None of the numbers in this table were measured. They are the maximum shift of a host atom and outward shift of the neighbours of 11 point defects in crystals that contain sulfur, computed with PET-OMat-S+D3(BJ) in UPET.

| crystal | crystal structure | defect | max. shift of a host atom (Å) | mean outward shift of neighbours (Å) |
|---|---|---|---|---|
| Hg4SeS3 | P-43m | Hg vacancy, cell of 31 atoms | 0.531 | -0.30 |
| CdHg2S3 | P3m1 | Hg vacancy (site 1 of 2), cell of 23 atoms | 0.228 | -0.19 |
| AlGa7Se5S3 | P3m1 | S-on-Se antisite (site 5 of 5), cell of 48 atoms | 0.052 | -0.05 |
| WMoSeS3 | P3m1 | Mo vacancy (next to 3 S and 3 Se), cell of 35 atoms | 0.174 | -0.05 |
| WSeS | P-3m1 | S vacancy, cell of 23 atoms | 0.048 | -0.04 |
| Mo2SeS3 | P3m1 | Se vacancy, cell of 23 atoms | 0.037 | -0.01 |
| Sb6Te8S | C2/m | Sb vacancy (next to 2 S and 4 Te), cell of 29 atoms | 0.342 | 0.07 |
| PtSnS4 | P2/m | S-on-Pt antisite, cell of 24 atoms | 0.364 | 0.09 |
| Ga2TeS | P-6m2 | Te-on-S antisite, +1.5% biaxial strain in the (0001) plane, cell of 32 atoms | 0.122 | 0.12 |
| GaIn3Se3S | P3m1 | In-on-Ga antisite, cell of 32 atoms | 0.175 | 0.13 |
| HfS2 | CdI2 type | S vacancy, cell of 26 atoms | 0.233 | 0.23 |

There is no evident pattern connecting the outward shift of the neighbours with the maximum shift of a host atom among these crystals. The largest maximum shift of a host atom belongs to the Hg vacancy in Hg4SeS3 (0.531 Å), while the Se vacancy in Mo2SeS3 has the smallest (0.037 Å).